The table below lists the electron affinity, ionisation energy and band gap of 7 films that contain tellurium. All values were calculated with rev-vdW-DF2 in VASP 6.6.1. The atomic positions and cell shapes come from an earlier relaxation with PBEsol.

```
crystal	crystal structure	film	electron affinity (eV)	ionisation energy (eV)	band gap (eV)
Ge4Sn2Te3Se3(010)	Cm	18.8 Å	4.31	4.65	0.3
Pb2TeS(110)	P4/mmm	12.6 Å	4.10	4.62	0.5
LiSbTe2(100)	P-42_1m	14.6 Å	4.52	5.06	0.5
Ge3TeSeS(010)	Cm	7.9 Å	4.26	5.00	0.7
PbTe(001)	rock salt	16.1 Å	3.93	4.71	0.8
InTlTe2(101)	I4/mcm	5.4 Å	4.16	5.07	0.9
ZnTe(10-10)	wurtzite	14.8 Å	3.72	5.25	1.5
```

Comparing any two crystals in the table, the one with the higher ionisation energy will usually have the larger band gap too. This is a general pattern rather than a rule without exceptions. One exception is given by LiSbTe2(100) and PbTe(001), with values of ionisation energy of 5.06 eV and 4.71 eV and values of band gap of 0.5 eV and 0.8 eV. Here the crystal with the higher ionisation energy, LiSbTe2(100), has the smaller band gap. The ionisation energy spans a range from 4.62 eV for Pb2TeS(110) up to 5.25 eV for ZnTe(10-10). These are the lowest and highest values in the table.